The table below lists the ionisation energy and band gap of 14 films that contain germanium. All values were calculated with PBE0@PBE in GPAW. The structures were not relaxed at the level used here. They were relaxed beforehand with r2SCAN.

| crystal | crystal structure | film | ionisation energy (eV) | band gap (eV) |
|---|---|---|---|---|
| CaGaGeH(11-20) | P3m1 | 4.2 Å | 4.50 | 1.68 |
| Si2Ge3Sn(010) | Imm2 | 18.2 Å, H-capped | 4.78 | 1.75 |
| SiGe5(010) | Imm2 | 18.2 Å, H-capped | 4.90 | 1.83 |
| ZrGeTe4(110) | Cmc2_1 | 7.7 Å | 5.38 | 1.64 |
| Ge6TeSe5(010) | Cm | 17.8 Å | 5.38 | 1.58 |
| Si5Ge(100) | Imm2 | 7.8 Å, H-capped | 5.41 | 2.55 |
| GeSnSeS(11-20) | R3m | 6.0 Å | 5.60 | 1.91 |
| SiGe(110) | zinc blende | 3.9 Å, H-capped | 5.71 | 3.54 |
| MgGeO2(001) | Pnma | 5.0 Å | 7.08 | 4.75 |
| Ge3N4(0001) | P6_3/m | 7.7 Å | 7.16 | 2.80 |
| Ge2N2O(110) | Cmc2_1 | 4.9 Å | 7.87 | 4.08 |
| Al2SiGeO7(010) | Cm | 11.8 Å | 8.82 | 5.59 |
| GeO2(0001) | P3_221 | 9.5 Å | 9.96 | 6.27 |
| SiGeO4(110) | C222_1 | 14.9 Å | 9.98 | 6.98 |

The ionisation energy ranges from 4.50 eV for CaGaGeH(11-20) to 9.98 eV for SiGeO4(110). The table shows a tendency for the band gap to grow as the ionisation energy grows. The tendency does not hold for Ge6TeSe5(010) and Si2Ge3Sn(010). Of the two, Ge6TeSe5(010) has the higher ionisation energy, at 5.38 eV compared with 4.78 eV. Its band gap, however, is smaller: 1.58 eV compared with 1.75 eV. The mean ionisation energy is 8.74 eV for the 5 crystals that contain oxygen. It is 5.42 eV for all other crystals in the table.